## Data for crystals that contain phosphorus: minimum direct gap, effective electron mass and effective hole mass

The following table contains calculated values of the minimum direct gap, effective electron mass and effective hole mass for 17 crystals that contain phosphorus. The calculations were carried out in GPAW 26.7.0 with PBEsol+D3(BJ). All calculations were performed on structures previously relaxed with PBEsol.

| crystal | structure | minimum direct gap (eV) | electron mass (mₑ) | hole mass (mₑ) |
|---|---|---|---|---|
| Ga8SbAs6P | Pmm2 | 0.368 | 0.030 | 0.071 |
| B3SbAsP | Imm2 | 0.467 | 0.333 | 0.239 |
| Ga5SbAs2P2 | Cm | 0.546 | 0.051 | 0.108 |
| Ga5InAs3P3 | Cm | 0.693 | 0.080 | 0.152 |
| Ga6SbAsP4 | Cm | 0.796 | 0.091 | 0.150 |
| SrZn2P2 | P-3m1 | 0.895 | 0.323 | 0.211 |
| NaLaMg4P4 | P2/m | 0.918 | 0.418 | 0.358 |
| Na6AsPSe4S4 | P1 | 0.970 | 0.496 | 0.836 |
| AlInAsP | Pmm2 | 1.048 | 0.104 | 0.179 |
| Na4HgP2 | R-3m | 1.081 | 0.220 | 0.731 |
| Al2GaAs2P | P3m1 | 1.368 | 0.328 | 0.199 |
| Al2AsP | Pmn2_1 | 1.526 | 0.321 | 0.366 |
| Ca2PI | R-3m | 1.764 | 0.433 | 0.644 |
| GaP | zinc blende | 1.892 | 0.310 | 0.208 |
| Al3AsP2 | P3m1 | 2.395 | 0.309 | 0.308 |
| AlP | zinc blende | 3.184 | 0.310 | 0.342 |
| BP | zinc blende | 3.438 | 0.295 | 0.277 |

The largest effective hole mass in the table is found for Na6AsPSe4S4 (0.836 mₑ), the smallest for Ga8SbAs6P (0.071 mₑ). A larger effective electron mass tends to go with a larger effective hole mass in this table. An exception is found in B3SbAsP and Na4HgP2: B3SbAsP has the larger effective electron mass of the two (0.333 mₑ against 0.220 mₑ), yet its effective hole mass is smaller than that of Na4HgP2 (0.239 mₑ against 0.731 mₑ). For the 3 crystals that contain sodium, the mean effective hole mass is 0.642 mₑ. For the remaining crystals it is 0.247 mₑ.